We calculated the lattice parameter a and lattice parameter b for 6 crystals of space group Imma that contain platinum and collected the results in the table below. The method was PET-OMAD-S, and the program was UPET.

\begin{tabular}{lrr}
\hline
crystal & a (Å) & b (Å) \\
\hline
AuPt & 5.61 & 7.96 \\
PtSnS4 & 7.09 & 7.31 \\
HgPtPb & 5.62 & 6.53 \\
MgPtPb & 5.63 & 6.27 \\
AlPtPb & 5.69 & 6.02 \\
AlCuPt & 4.67 & 5.17 \\
\hline
\end{tabular}

We also compared the lattice parameter a with the lattice parameter b, but in this table the two showed no clear relation. Of all the crystals, AuPt had the largest lattice parameter b (7.96 Å), while AlCuPt had the smallest (5.17 Å). We compared AuPt and AlPtPb, which had nearly the same lattice parameter a: 5.61 Å and 5.69 Å. Their lattice parameter b came out clearly different, at 7.96 Å and 6.02 Å.